# Calculated maximum gap near the Fermi level and defect formation energy of point defects in crystals that contain gallium

The table below gives the maximum gap near the Fermi level and defect formation energy of 15 point defects in crystals that contain gallium, all calculated with PBEsol in Quantum ESPRESSO.

```json
[
  {"crystal": "Ga2AsP", "crystal structure": "R3m", "defect": "Ga-on-As antisite, cell of 28 atoms", "max. gap near the Fermi level (eV)": 0.5, "defect formation energy (eV)": 2.139},
  {"crystal": "GaInN2", "crystal structure": "P3m1", "defect": "N vacancy (site 4 of 8), cell of 47 atoms", "max. gap near the Fermi level (eV)": 0.5, "defect formation energy (eV)": 1.578},
  {"crystal": "Ga2InN3", "crystal structure": "P3m1", "defect": "Ga-on-N antisite (site 1 of 6), cell of 36 atoms", "max. gap near the Fermi level (eV)": 0.5, "defect formation energy (eV)": 5.530},
  {"crystal": "GaIn5P6", "crystal structure": "P-4m2", "defect": "Ga-on-In antisite (site 3 of 3), cell of 24 atoms", "max. gap near the Fermi level (eV)": 0.6, "defect formation energy (eV)": -0.281},
  {"crystal": "ScGaIn2N4", "crystal structure": "P3m1", "defect": "In-on-Ga antisite, cell of 32 atoms", "max. gap near the Fermi level (eV)": 0.6, "defect formation energy (eV)": 0.635},
  {"crystal": "GaIn2P3", "crystal structure": "Imm2", "defect": "Ga vacancy, cell of 29 atoms", "max. gap near the Fermi level (eV)": 0.8, "defect formation energy (eV)": 4.292},
  {"crystal": "GaP", "crystal structure": "R-3m", "defect": "F interstitial, cell of 29 atoms", "max. gap near the Fermi level (eV)": 0.8, "defect formation energy (eV)": -1.915},
  {"crystal": "Ga3InP4", "crystal structure": "R3m", "defect": "Ga vacancy (site 3 of 3), cell of 31 atoms", "max. gap near the Fermi level (eV)": 0.9, "defect formation energy (eV)": 4.151},
  {"crystal": "GaAl3N4", "crystal structure": "P3m1", "defect": "Al interstitial, cell of 33 atoms", "max. gap near the Fermi level (eV)": 1.3, "defect formation energy (eV)": 7.370},
  {"crystal": "AlGa2P3", "crystal structure": "I-4m2", "defect": "O interstitial, cell of 31 atoms", "max. gap near the Fermi level (eV)": 1.5, "defect formation energy (eV)": -1.877},
  {"crystal": "GaN", "crystal structure": "wurtzite", "defect": "O interstitial, cell of 37 atoms", "max. gap near the Fermi level (eV)": 1.8, "defect formation energy (eV)": 1.787},
  {"crystal": "ZnGa2S4", "crystal structure": "I-4", "defect": "S interstitial, cell of 36 atoms", "max. gap near the Fermi level (eV)": 1.8, "defect formation energy (eV)": 1.937},
  {"crystal": "AlGa3GeO8", "crystal structure": "Cm", "defect": "H interstitial, cell of 27 atoms", "max. gap near the Fermi level (eV)": 2.6, "defect formation energy (eV)": 1.511},
  {"crystal": "ScGa2InO6", "crystal structure": "R3", "defect": "In-on-Sc antisite, cell of 40 atoms", "max. gap near the Fermi level (eV)": 2.6, "defect formation energy (eV)": 4.848},
  {"crystal": "LiGaSiO4", "crystal structure": "C2/m", "defect": "Li vacancy, cell of 27 atoms", "max. gap near the Fermi level (eV)": 3.5, "defect formation energy (eV)": 5.218}
]
```

The values give no sign of a systematic link between the defect formation energy and the maximum gap near the Fermi level. No crystal in the table exceeds the defect formation energy of the Al interstitial in GaAl3N4, which is 7.370 eV, and none falls below that of the F interstitial in GaP, which is -1.915 eV.